The table lists electron affinity, mean nearest-neighbour distance and surface energy for 6 films with (10-10) faces, calculated with PBEsol in Quantum ESPRESSO 7.5.

| crystal | crystal structure | film | electron affinity (eV) | mean nearest-neighbour distance (Å) | surface energy (J/m²) |
|---|---|---|---|---|---|
| BN(10-10) | wurtzite | 8.8 Å | 2.70 | 1.50 | 2.273 |
| BeO(10-10) | wurtzite | 4.7 Å | 1.47 | 1.52 | 1.197 |
| NaLaTe2(10-10) | R-3m | 4.0 Å | 3.86 | 3.00 | 0.554 |
| CdPbS2(10-10) | R-3m | 4.6 Å | 3.85 | 2.59 | 0.392 |
| CdS(10-10) | wurtzite | 3.6 Å | 3.79 | 2.44 | 0.318 |
| HgTe(10-10) | wurtzite | 16.0 Å | 4.68 | 2.79 | 0.155 |

Crystals with a larger mean nearest-neighbour distance mostly have a larger electron affinity as well. Against the tendency: mean nearest-neighbour distance 1.52 Å for BeO(10-10) and 1.50 Å for BN(10-10), electron affinity 1.47 eV and 2.70 eV. The electron affinity of BeO(10-10) is thus smaller despite its larger mean nearest-neighbour distance. Of the crystals listed, HgTe(10-10) has the largest electron affinity and BeO(10-10) the smallest.